# Electron affinity and minimum direct gap of films that contain oxygen

The table below lists the electron affinity and minimum direct gap of 11 films that contain oxygen, all calculated with PBE in CP2K 2026.2. The geometries used here come from an earlier relaxation with LDA.

| crystal | crystal structure | film | electron affinity (eV) | minimum direct gap (eV) |
|---|---|---|---|---|
| NbAlO4(010) | Cmmm | 9.7 Å | 5.7 | 1.422 |
| Bi2SeO2(101) | I4/mmm | 11.0 Å | 3.1 | 1.441 |
| MgZnO2(010) | Cm | 6.5 Å | 3.5 | 2.174 |
| SrTiO3(100) | I4/mcm | 8.2 Å | 3.7 | 2.549 |
| YAlO3(11-20) | P3m1 | 8.3 Å | 1.7 | 2.703 |
| LuScO3(11-20) | P3m1 | 5.1 Å | 1.4 | 2.820 |
| ZrO2(110) | I4_1/amd | 4.2 Å | 2.3 | 2.828 |
| MgGeO3(11-20) | R-3 | 4.9 Å | 4.0 | 2.899 |
| ScZnAlO4(11-20) | R3m | 4.8 Å | 2.6 | 3.087 |
| Ta2O5(010) | Cmmm | 6.5 Å | 3.5 | 3.170 |
| ZrSiO4(110) | I4_1/amd | 7.0 Å | 3.5 | 4.399 |

NbAlO4(010) has the largest electron affinity in the table at 5.7 eV, while LuScO3(11-20) has the smallest at 1.4 eV. Comparing the minimum direct gap with the electron affinity row by row, no consistent pattern shows up. NbAlO4(010) and Bi2SeO2(101) are close in minimum direct gap (1.422 eV compared with 1.441 eV) while their electron affinity values, 5.7 eV and 3.1 eV, are well apart.